# Worked example: distance to the site's neighbours and change in volume per atom of point defects in crystals that contain sulfur

This exercise uses 19 point defects in crystals that contain sulfur. Their distance to the site's neighbours and change in volume per atom come from calculations with PBE+D3(BJ) in VASP.

<table>
<tr><th>crystal</th><th>crystal structure</th><th>defect</th><th>mean distance to neighbours (Å)</th><th>change in volume (%)</th></tr>
<tr><td>Sn4Se3S5</td><td>P3m1</td><td>25% Ta</td><td>2.529</td><td>-3.77</td></tr>
<tr><td>WMo3Se2S6</td><td>P3m1</td><td>16.7% P</td><td>2.417</td><td>-1.11</td></tr>
<tr><td>MoSeS</td><td>P-6m2</td><td>25% N</td><td>2.056</td><td>-4.32</td></tr>
<tr><td>ZrHfNbS6</td><td>Cm</td><td>8.33% P</td><td>2.521</td><td>-0.13</td></tr>
<tr><td>VS2</td><td>CdI2 type</td><td>25% Sb</td><td>2.813</td><td>9.96</td></tr>
<tr><td>W4Se7S</td><td>P3m1</td><td>Mo-doped, cell of 36 atoms</td><td>2.481</td><td>-0.03</td></tr>
<tr><td>NbWTeS3</td><td>P3m1</td><td>8.33% As</td><td>2.563</td><td>1.63</td></tr>
<tr><td>WMo3Se5S3</td><td>P3m1</td><td>Sb-doped, cell of 36 atoms</td><td>2.726</td><td>0.98</td></tr>
<tr><td>Se5S</td><td>C2</td><td>P-doped, cell of 36 atoms</td><td>2.246</td><td>-2.04</td></tr>
<tr><td>TaMoS4</td><td>P-6m2</td><td>Br-doped, cell of 24 atoms</td><td>2.597</td><td>0.04</td></tr>
<tr><td>Ga4SeS3</td><td>P3m1</td><td>As-doped, −2.4% biaxial strain in the (0001) plane, cell of 32 atoms</td><td>2.470</td><td>0.23</td></tr>
<tr><td>MoS2</td><td>P6_3/mmc</td><td>I-doped, cell of 24 atoms</td><td>2.778</td><td>3.19</td></tr>
<tr><td>TiMoSeS3</td><td>P3m1</td><td>Sb-doped, cell of 24 atoms</td><td>2.925</td><td>2.53</td></tr>
<tr><td>WMo3Se4S4</td><td>P3m1</td><td>6.25% As</td><td>2.515</td><td>-0.16</td></tr>
<tr><td>Al2SeS</td><td>P-6m2</td><td>Pb-doped, cell of 32 atoms</td><td>2.924</td><td>-0.28</td></tr>
<tr><td>Sn2SeS3</td><td>P3m1</td><td>8.33% I</td><td>3.024</td><td>4.62</td></tr>
<tr><td>NbSeS</td><td>P-6m2</td><td>As-doped, cell of 24 atoms</td><td>2.588</td><td>-0.63</td></tr>
<tr><td>Mo2SeS3</td><td>R3m</td><td>Fe-doped, cell of 24 atoms</td><td>2.333</td><td>-0.65</td></tr>
<tr><td>Ta2PdSe2S4</td><td>Cm</td><td>25% Hf</td><td>2.631</td><td>1.41</td></tr>
</table>

As a rule, the distance to the site's neighbours is larger in the crystals whose change in volume per atom is larger. The rule is not strict. NbWTeS3 with 8.33% As has a larger change in volume per atom than Pb-doped Al2SeS (1.63 % against -0.28 %). Yet its distance to the site's neighbours is smaller: 2.563 Å against 2.924 Å. Of all the crystals, Sn2SeS3 with 8.33% I has the largest distance to the site's neighbours. It is 3.024 Å. At the other end stands MoSeS with 25% N, with 2.056 Å.